## Computed density and volume per atom for a set of crystals of space group P-6m2

The table below lists the density and volume per atom of 10 crystals of space group P-6m2. All values were calculated with r2SCAN+D4 using the unnamed code.

```
crystal   density (g/cm³)  volume per atom (Å³)
B2PN                2.072                13.347
AlB2P3              2.419                16.190
Al2SeS              2.913                23.514
Al4SbPS3            3.219                20.450
AlB2As3             4.151                18.224
Ga2SeS              4.493                23.142
GaInSeS             4.800                25.564
AlB2Sb3             4.998                22.919
In2SeS              4.998                28.297
Ga2TeSe             5.194                27.655
```

The volume per atom ranges from 13.347 Å³ for B2PN to 28.297 Å³ for In2SeS. There is a tendency in the table for the volume per atom to be larger where the density is higher. AlB2As3 and Al2SeS are one example that goes against this tendency. AlB2As3 has the higher density (4.151 g/cm³ against 2.913 g/cm³), but its volume per atom is smaller: 18.224 Å³ against 23.514 Å³. Mean atomic mass in u, divided by volume per atom in Å³ and multiplied by 1.6605, gives the density in g/cm³. In other words, density is simply mass per atom over volume per atom. If we take the 3 crystals that contain phosphorus, their mean volume per atom is 16.662 Å³. For the remaining crystals it is 24.188 Å³.